## Point defects in crystals that contain carbon and their maximum gap near the Fermi level, change in volume per atom, distance to the site's neighbours and substitution energy

I ran PBEsol calculations in VASP for 7 point defects in crystals that contain carbon. The table gives their maximum gap near the Fermi level, change in volume per atom, distance to the site's neighbours and substitution energy.

```
crystal   crystal structure                                                                defect  max. gap near the Fermi level (eV)  change in volume (%)  mean distance to neighbours (Å)  substitution energy (eV)
C                   diamond                                            Se-doped, cell of 54 atoms                                3.16                  4.33                           1.8444                    13.770
SiC                wurtzite                                            Se-doped, cell of 36 atoms                                0.84                  2.41                           2.1038                     5.894
HfSiC2               P6_3mc  Sb-doped, +0.8% biaxial strain in the (0001) plane, cell of 32 atoms                                0.78                  1.75                           2.1627                     2.382
SrHfC3N6                 R3                                            Sc-doped, cell of 44 atoms                                3.09                 −3.28                           2.2655                     1.561
Al4C3                  R-3m   P-doped, +1.5% biaxial strain in the (0001) plane, cell of 28 atoms                                1.06                  2.07                           2.2749                     1.521
CuCSN                   R3m                                            Mn-doped, cell of 32 atoms                                0.86                  0.53                           1.8838                     1.034
SnC                    P3m1                                            Ga-doped, cell of 30 atoms                                0.88                 −1.50                           2.0685                     0.271
```

The change in volume per atom ranges from −3.28 % for Sc-doped SrHfC3N6 to 4.33 % for Se-doped C. Crystals with a higher substitution energy mostly have a larger change in volume per atom as well. It is a tendency, not a strict rule. Against this, Sc-doped SrHfC3N6 has a higher substitution energy than Mn-doped CuCSN (1.561 eV against 1.034 eV). Its change in volume per atom, −3.28 %, is smaller than that of Mn-doped CuCSN, 0.53 %.